Calculations with LDA in SIESTA 5.4.2 gave the effective electron mass and volume per atom of the 15 crystals that contain zirconium listed here.

| crystal | structure | electron mass (mₑ) | volume per atom (Å³) |
|---|---|---|---|
| ZrPbSeO2 | P4/mmm | 0.12 | 18.22 |
| Ba2ZrPbO6 | P4/mmm | 0.20 | 14.89 |
| KBaZrNbO6 | F-43m | 0.46 | 13.40 |
| ZrPtS4 | P2/m | 0.47 | 18.71 |
| ZrSi2SnSO7 | Cm | 0.54 | 12.32 |
| Ba2ZrTiO6 | Fm-3m | 0.55 | 13.24 |
| BaSrZr2O6 | Imm2 | 0.63 | 13.89 |
| Sr2ZrHfO6 | I4/m | 0.65 | 13.21 |
| Zr3HfO8 | P-42m | 0.79 | 10.74 |
| ZrTiO4 | P2_1/c | 0.85 | 11.23 |
| ZrHf3O8 | P-4m2 | 0.86 | 10.65 |
| CaZrO3 | I4/mcm | 0.87 | 12.70 |
| BaCa3Zr4O12 | P-42m | 0.93 | 13.10 |
| CaZrTiPbO6 | I-4 | 0.97 | 12.20 |
| Zr2TiGeO8 | Cm | 1.96 | 12.83 |

The calculated effective electron mass was largest for Zr2TiGeO8 (1.96 mₑ) and smallest for ZrPbSeO2 (0.12 mₑ). A larger volume per atom generally went together with a smaller effective electron mass. Zr2TiGeO8 was an exception when compared with Zr3HfO8. Its volume per atom was larger, 12.83 Å³ against 10.74 Å³, and yet its effective electron mass was larger, 1.96 mₑ against 0.79 mₑ. Averaged over the 4 crystals that contain titanium, the effective electron mass was 1.08 mₑ. For the remaining crystals the mean was 0.59 mₑ.